**Calculated Poisson's ratio and Young's modulus for crystals of space group Immm**

The table holds calculated Poisson's ratio and Young's modulus. It covers 14 crystals of space group Immm. The calculations used PET-MAD-S 1.6 in UPET. Unlike the other columns, the mean atomic mass follows from the formula.

| crystal | mean atomic mass (u) | Poisson's ratio | Young's modulus (GPa) |
|---|---|---|---|
| InAs | 95 | 0.287 | 79 |
| Sc3In2N5 | 43 | 0.230 | 310 |
| Cd5Se4S | 91 | 0.297 | 82 |
| Ti2VC3 | 30 | 0.220 | 400 |
| WMo3Si8 | 58 | 0.145 | 410 |
| NbV2C3 | 38 | 0.257 | 363 |
| Zr4Hf3N7 | 71 | 0.246 | 327 |
| MgHfB4 | 41 | 0.161 | 330 |
| TiV2C3 | 31 | 0.212 | 402 |
| Na9SbP2 | 33 | 0.240 | 39 |
| Sc2InN3 | 41 | 0.231 | 314 |
| Al2CuAg2 | 67 | 0.383 | 67 |
| CuAgAu2Sn2 | 134 | 0.384 | 62 |
| Ti2NbN3 | 38 | 0.288 | 336 |

CuAgAu2Sn2 has the highest Poisson's ratio in the table, 0.384. WMo3Si8 has the lowest Poisson's ratio, 0.145. In most cases a higher Young's modulus goes with a lower Poisson's ratio. This is a tendency, not a law. Compare Cd5Se4S and Na9SbP2. The Young's modulus of Cd5Se4S is higher: 82 GPa against 39 GPa. But its Poisson's ratio is higher: 0.297 against 0.240. Compare MgHfB4 and Ti2NbN3. Young's modulus: 330 GPa and 336 GPa. Poisson's ratio: 0.161 and 0.288. Similar Young's modulus, different Poisson's ratio.